### Density and elastic constant C33 of crystals that contain zirconium

I calculated the density and elastic constant C33 of 8 crystals that contain zirconium with rigid-ion Morse. The program used was LAMMPS 22 Jul 2025. The results are collected in the table.

```
crystal              density (g/cm³)  C33 (GPa)
Sr2ZrTiO6 (P4/mmm)              5.16     333.82
ZrMnO3 (R3c)                    5.22     266.66
Mg2ZrSiO6 (R3)                  4.16     226.00
Sr2ZrSnO6 (P4/m)                5.80     356.03
Sr2ZrSnO6 (P4/mmm)              5.73     348.61
Ba2SrZr3O9 (P4/mmm)             5.90     383.60
Sr2ZrSnO6 (P4mm)                5.73     338.84
BaSrZr2O6 (P4/mmm)              5.73     387.84
```

Ba2SrZr3O9 has a density of 5.90 g/cm³. This is the highest density in the table. Mg2ZrSiO6 has the lowest density, at 4.16 g/cm³. The density and the elastic constant C33 seem to rise together. There may be exceptions to this. The trend does not hold for Sr2ZrSnO6 (P4/m) and BaSrZr2O6. Sr2ZrSnO6 (P4/m) has a density of 5.80 g/cm³, while BaSrZr2O6 has 5.73 g/cm³. However, Sr2ZrSnO6 (P4/m) has an elastic constant C33 of 356.03 GPa, which is lower than the 387.84 GPa of BaSrZr2O6. I split the table into two groups. The 3 crystals that contain tin have a mean density of 5.75 g/cm³. For the rest, the mean is 5.23 g/cm³.